What follows is a table of 12 phosphorus-doped crystals with their maximum gap near the Fermi level and maximum atomic spin moment. None of the values is measured. All were calculated at the PBEsol level using the unnamed code.

```
crystal    crystal structure                            defect  max. gap near the Fermi level (eV)  max. spin moment of an atom (μB)
Y2O3                   P-3m1         P-doped, cell of 45 atoms                                2.48                             0.496
La5YO9                    Cm         P-doped, cell of 30 atoms                                2.27                             0.426
TiO2                I4_1/amd         P-doped, cell of 30 atoms                                2.13                             0.381
HfO2                    Pbca         P-doped, cell of 48 atoms                                2.12                             0.303
Sr2Hf3O8                C2/m         P-doped, cell of 26 atoms                                2.09                             0.493
MgSe                     R3m         P-doped, cell of 24 atoms                                2.04                             0.416
MgSc2GeO6             P2_1/c         P-doped, cell of 40 atoms                                1.91                             0.304
Sr2TiGeO6              Fm-3m         P-doped, cell of 40 atoms                                1.40                             0.250
HfTiO4                P2_1/m         P-doped, cell of 48 atoms                                1.36                             0.126
CsCuC2              P4_2/mmc         P-doped, cell of 32 atoms                                1.23                             0.212
ZnTe             zinc blende         P-doped, cell of 32 atoms                                1.10                             0.316
In2SeS                     –  P-doped, sheet, cell of 36 atoms                                1.07                             0.258
```

If we compare the maximum gap near the Fermi level with the maximum atomic spin moment, we find that the two rise together for the most part. The tendency does not always hold. For P-doped Sr2TiGeO6 the maximum gap near the Fermi level is 1.40 eV, for P-doped ZnTe it is 1.10 eV. The maximum atomic spin moment of P-doped Sr2TiGeO6 is 0.250 μB, which is smaller than the 0.316 μB of P-doped ZnTe. We see the same kind of departure with P-doped HfTiO4 and P-doped In2SeS. Here the maximum gap near the Fermi level is larger for P-doped HfTiO4 (1.36 eV) than for P-doped In2SeS (1.07 eV), and still the maximum atomic spin moment of P-doped HfTiO4 is smaller, at 0.126 μB as opposed to 0.258 μB for P-doped In2SeS.